The following table gives the calculated distance to the site's neighbours and change in volume per atom for each of 10 point defects in crystals that contain oxygen. All values were obtained with MACE-MPA-0+D3(BJ) in MACE.

| crystal | crystal structure | defect | mean distance to neighbours (Å) | change in volume (%) |
|---|---|---|---|---|
| TaAlO4 | I4_1md | Zn-doped, cell of 36 atoms | 2.0799 | 2.2 |
| Cd2SeSO8 | Pm | Bi-doped, cell of 24 atoms | 2.3686 | 1.7 |
| Bi2SeO2 | I4/mmm | 20% Te | 3.5663 | 1.5 |
| La3YO6 | Cm | 8.33% N | 2.3273 | 1.3 |
| Ta2O5 | C2/c | 5% N | 1.9059 | 1.0 |
| AlInO3 | P6_3/mmc | Ga-doped, cell of 40 atoms | 1.9486 | 0.8 |
| ZnSiO3 | R32 | Al-doped, cell of 40 atoms | 1.9231 | 0.8 |
| MgZn4O5 | R3m | Ga-doped, cell of 30 atoms | 1.8892 | 0.2 |
| ScGaIn2O6 | R3 | Si-doped, cell of 40 atoms | 1.8558 | −1.7 |
| ScInCdO4 | R3m | Ge-doped, cell of 28 atoms | 2.0213 | −2.1 |

Of the crystals in the table, Bi2SeO2 with 20% Te has the largest distance to the site's neighbours, at 3.5663 Å, and Si-doped ScGaIn2O6 the smallest, at 1.8558 Å. On the whole, crystals with a larger distance to the site's neighbours also have a larger change in volume per atom. One exception is Ge-doped ScInCdO4. Its distance to the site's neighbours of 2.0213 Å exceeds the 1.9059 Å of Ta2O5 with 5% N, while its change in volume per atom, at −2.1 %, is smaller than that of Ta2O5 with 5% N, at 1.0 %. With distances to the site's neighbours of 1.8892 Å and 1.8558 Å, Ga-doped MgZn4O5 and Si-doped ScGaIn2O6 are almost alike in this respect, yet the change in volume per atom is 0.2 % for the one and −1.7 % for the other.